Each row is one of 12 crystals that contain boron, and the columns give its bulk modulus, Debye temperature and elastic constant C11 as calculated with PBEsol using the unnamed code. Some of these crystals exist only on paper, and calculations like these do not show which of them can be made.

\begin{tabular}{lrrrr}
\hline
crystal & structure & bulk modulus (GPa) & elastic Debye temperature (K) & C11 (GPa) \\
\hline
TiB & I4\_1/amd & 219.89 & 977.69 & 474.1 \\
TaB2 & P6\_3/mmc & 297.10 & 705.29 & 583.6 \\
Al2GaB3As6 & P3m1 & 90.70 & 440.35 & 163.4 \\
LaCd2Ru2B & P4/mmm & 135.61 & 339.25 & 271.8 \\
GaBAs2 & P3m1 & 91.64 & 421.41 & 166.7 \\
LiPbBO4 & I-4 & 76.22 & 351.32 & 132.6 \\
VB2 & P6\_3/mmc & 277.80 & 1143.29 & 578.0 \\
GaAg2BS4 & I-4 & 85.86 & 279.82 & 115.4 \\
MoB & I4\_1/amd & 329.42 & 762.40 & 584.8 \\
InAg2BS4 & I-4 & 79.06 & 249.26 & 100.8 \\
ThB2C & R-3m & 191.64 & 540.99 & 421.5 \\
GaB3As4 & P3m1 & 112.06 & 502.74 & 210.1 \\
\hline
\end{tabular}

As a rule, the higher the bulk modulus, the higher the elastic constant C11, though not without exceptions. One pair that goes against it is GaAg2BS4 (bulk modulus 85.86 GPa, elastic constant C11 115.4 GPa) and LiPbBO4 (bulk modulus 76.22 GPa, elastic constant C11 132.6 GPa). GaAg2BS4 has the higher bulk modulus, yet its elastic constant C11 is lower. Mean bulk modulus: 95.06 GPa for the 4 crystals that contain gallium, 200.84 GPa for all others.